The following data cover 8 crystals of space group Amm2. For each, the table gives the formation energy and mean nearest-neighbour distance, calculated with PBE in CP2K.

\begin{tabular}{lrr}
\hline
crystal & formation energy (eV/atom) & mean nearest-neighbour distance (Å) \\
\hline
In4Ag3 & 0.004 & 2.972 \\
Al4Ag3 & 0.020 & 2.728 \\
Ni2Pt4Si3 & -0.608 & 2.380 \\
Zr2InTlO6 & -2.279 & 2.063 \\
Sc3Zr3FeTe2 & -0.567 & 2.829 \\
Cs2AgAuO2 & -0.789 & 2.381 \\
ZrSn2Pb3O9 & -1.671 & 2.136 \\
Ni3PdPt2Si3 & -0.520 & 2.415 \\
\hline
\end{tabular}

As a rule, crystals with a higher formation energy also have a larger mean nearest-neighbour distance, though the tendency is not strict. Compare Al4Ag3 with In4Ag3: the formation energy of Al4Ag3 is higher (0.020 eV/atom against 0.004 eV/atom), while its mean nearest-neighbour distance is smaller (2.728 Å against 2.972 Å). This runs against the tendency. The largest mean nearest-neighbour distance in the table belongs to In4Ag3 (2.972 Å). The smallest mean nearest-neighbour distance belongs to Zr2InTlO6 (2.063 Å). Not all crystals in this list are known to be makeable, and calculations like these cannot settle that. Some exist only on paper.